## Calculated density of states near the Fermi level and degree of spin polarisation near the Fermi level for crystals that contain selenium

Calculated with PBEsol in GPAW 26.7.0, the density of states near the Fermi level and degree of spin polarisation near the Fermi level of 12 crystals that contain selenium are collected in the table below. The geometries used here were relaxed with PBE in an earlier step. Unlike the other columns, the mean atomic mass follows directly from the formula.

| crystal | structure | mean atomic mass (u) | DOS within 0.2 eV of the Fermi level (states/eV per atom) | degree of spin polarisation (%) |
|---|---|---|---|---|
| FeCuSe2 | P3m1 | 69 | 1.044 | 36.37 |
| BaSrCrBiSe6 | F-43m | 96 | 0.870 | 46.70 |
| BaSrFeBiSe6 | F-43m | 96 | 0.856 | 17.37 |
| KNaCo4Se4 | C2/m | 61 | 0.804 | 29.40 |
| TaVSe4 | Cmmm | 91 | 0.724 | 68.75 |
| Mn2TeSe | P4/mmm | 79 | 0.570 | 15.95 |
| Hf2TiSe6 | Immm | 98 | 0.545 | 59.98 |
| K2FeCoSe4 | C2 | 64 | 0.490 | 84.61 |
| IrMoTe2Se2 | P2/m | 117 | 0.412 | 18.17 |
| MnSnSe3 | R3 | 82 | 0.409 | 10.43 |
| Ga2FeSe4 | I-42m | 73 | 0.347 | 99.88 |
| CrAuSe2 | P-3m1 | 102 | 0.260 | 40.15 |

In this table, the degree of spin polarisation near the Fermi level and the mean atomic mass show no clear relation.